Electron affinity, band gap and ionisation energy of films that contain sulfur

Here we look at 10 films that contain sulfur. For each one, the electron affinity, band gap and ionisation energy were computed with r2SCAN, using VASP, and the results are collected in the table. The geometry of each crystal comes from an earlier relaxation with LDA, a separate method.

```
crystal         crystal structure                     film  electron affinity (eV)  band gap (eV)  ionisation energy (eV)
ZrSnS4(110)                  Imma                    7.6 Å                    5.12          1.230                    6.35
Mg2SeS(11-20)                 R3m                    6.1 Å                    2.77          3.445                    6.22
NaLuS2(11-20)                R-3m                    7.6 Å                    2.34          2.980                    5.32
SrCa2S3(001)                    –   9 Å, Ca at the surface                    2.34          2.922                    5.26
GeSnS2(010)                    Cm                    3.9 Å                    3.71          1.363                    5.08
SrS(001)                rock salt                   17.7 Å                    1.97          2.745                    4.71
MgZn2TeS2(010)                  –  12 Å, Te at the surface                    3.01          1.698                    4.71
Ge5Te4S(010)                   Cm                    4.1 Å                    3.94          0.649                    4.59
Fe3Te2S4(001)                   –   8 Å, Te at the surface                    4.21          0.380                    4.59
CuAsS(100)                   Pnma                    5.6 Å                    4.13          0.452                    4.59
```

Sort the rows by electron affinity and the band gap mostly drops as you go, so a larger electron affinity usually means a smaller band gap. Mg2SeS(11-20) and SrS(001) run against this tendency. Mg2SeS(11-20) has the larger electron affinity of the two (2.77 eV and 1.97 eV), while its band gap is larger (3.445 eV and 2.745 eV).